This table holds calculated Fermi velocity and density of states near the Fermi level for 7 crystals that contain germanium. The method is WC, the program Quantum ESPRESSO. Before these calculations, all structures had been relaxed with PBE. The mean atomic mass is not a calculated result but follows from the formula.

```json
[
  {"crystal": "TaGe", "structure": "zinc blende", "mean atomic mass (u)": 126.8, "mean Fermi velocity (×10⁵ m/s)": 3.672, "DOS within 0.2 eV of the Fermi level (states/eV per atom)": 0.855},
  {"crystal": "Ti2SiGe", "structure": "Pmmm", "mean atomic mass (u)": 49.1, "mean Fermi velocity (×10⁵ m/s)": 3.603, "DOS within 0.2 eV of the Fermi level (states/eV per atom)": 0.610},
  {"crystal": "TiTaGe2", "structure": "Pmm2", "mean atomic mass (u)": 93.5, "mean Fermi velocity (×10⁵ m/s)": 5.797, "DOS within 0.2 eV of the Fermi level (states/eV per atom)": 0.472},
  {"crystal": "Hf2SiGe", "structure": "Pmmm", "mean atomic mass (u)": 114.4, "mean Fermi velocity (×10⁵ m/s)": 4.766, "DOS within 0.2 eV of the Fermi level (states/eV per atom)": 0.447},
  {"crystal": "Ta2SiGe", "structure": "Pmmm", "mean atomic mass (u)": 115.7, "mean Fermi velocity (×10⁵ m/s)": 7.123, "DOS within 0.2 eV of the Fermi level (states/eV per atom)": 0.447},
  {"crystal": "Zr2SiGe", "structure": "Pmmm", "mean atomic mass (u)": 70.8, "mean Fermi velocity (×10⁵ m/s)": 3.919, "DOS within 0.2 eV of the Fermi level (states/eV per atom)": 0.432},
  {"crystal": "NiSiGe", "structure": "half-Heusler", "mean atomic mass (u)": 53.1, "mean Fermi velocity (×10⁵ m/s)": 7.703, "DOS within 0.2 eV of the Fermi level (states/eV per atom)": 0.343}
]
```

In most cases, the crystals with the higher density of states near the Fermi level have the lower Fermi velocity. Compare TiTaGe2 with Zr2SiGe: density of states near the Fermi level 0.472 states/eV per atom against 0.432 states/eV per atom, Fermi velocity 5.797 ×10⁵ m/s against 3.919 ×10⁵ m/s. The density of states near the Fermi level of TiTaGe2 is higher, and still its Fermi velocity is higher. In the series Ti2SiGe 3.603 ×10⁵ m/s, Zr2SiGe 3.919 ×10⁵ m/s, Hf2SiGe 4.766 ×10⁵ m/s, one element moves down its group and the Fermi velocity rises at each step. NiSiGe has the highest Fermi velocity, 7.703 ×10⁵ m/s, and Ti2SiGe the lowest, 3.603 ×10⁵ m/s.